Crystals that contain selenium, density, effective electron mass and bulk modulus from calculation

The density, effective electron mass and bulk modulus of 10 crystals that contain selenium were calculated with PBEsol in the unnamed plane-wave code and are tabulated below.

```
crystal,structure,density (g/cm³),electron mass (mₑ),bulk modulus (GPa)
Zn4TeSe3,R3m,5.48,0.081,60.19
Zn3Te2Se,I-4m2,5.65,0.084,54.46
GaCd2AgSeS3,Cm,5.08,0.102,62.91
Al3AgAs2Se2,P-4m2,4.39,0.121,66.45
Li2HgSiSe4,Ama2,4.85,0.127,35.33
Zn3CdSeS3,P3m1,4.71,0.137,69.23
ZnBe2CdTeSe3,Cm,5.29,0.162,62.80
Al4SeC2S,I-4,3.20,0.309,111.24
K4Se5S,Cm,3.34,0.457,17.79
Sc2SeO2,I4/mmm,4.63,2.918,105.58
```

Sc2SeO2 has the largest effective electron mass in the table, at 2.918 mₑ, and Zn4TeSe3 the smallest, at 0.081 mₑ. A larger effective electron mass tends to go with a lower density. ZnBe2CdTeSe3 departs from this: its effective electron mass is larger than that of Al3AgAs2Se2 (0.162 mₑ against 0.121 mₑ), yet its density is higher (5.29 g/cm³ against 4.39 g/cm³). A second deviation occurs between Sc2SeO2 and Al4SeC2S, where the larger effective electron mass belongs to Sc2SeO2 (2.918 mₑ against 0.309 mₑ) but the density of Sc2SeO2, 4.63 g/cm³, is higher than that of Al4SeC2S, 3.20 g/cm³.